### Crystals that contain lead, calculated elastic constant C11, elastic constant C44 and density of states near the Fermi level

Calculations with PBEsol in VASP gave the elastic constant C11, elastic constant C44 and density of states near the Fermi level of 7 crystals that contain lead, which are listed here.

```
crystal             C11 (GPa)  C44 (GPa)  DOS within 0.2 eV of the Fermi level (states/eV per atom)
Pd3Pb (Cu3Au type)        213      69.49                                                       0.33
Sc3PbB (Pm-3m)            199      61.75                                                       0.28
Hf3PbB (Pm-3m)            264      57.72                                                       0.54
BaPbBi2 (P4/mmm)           59      27.10                                                       0.66
BaAlPb (P-6m2)             75      26.86                                                       0.54
InCuPb2 (P4/mmm)           65      14.31                                                       0.42
PbH2 (rutile)              32      11.17                                                       0.14
```

The density of states near the Fermi level varies without clear dependence on the elastic constant C11 in this table.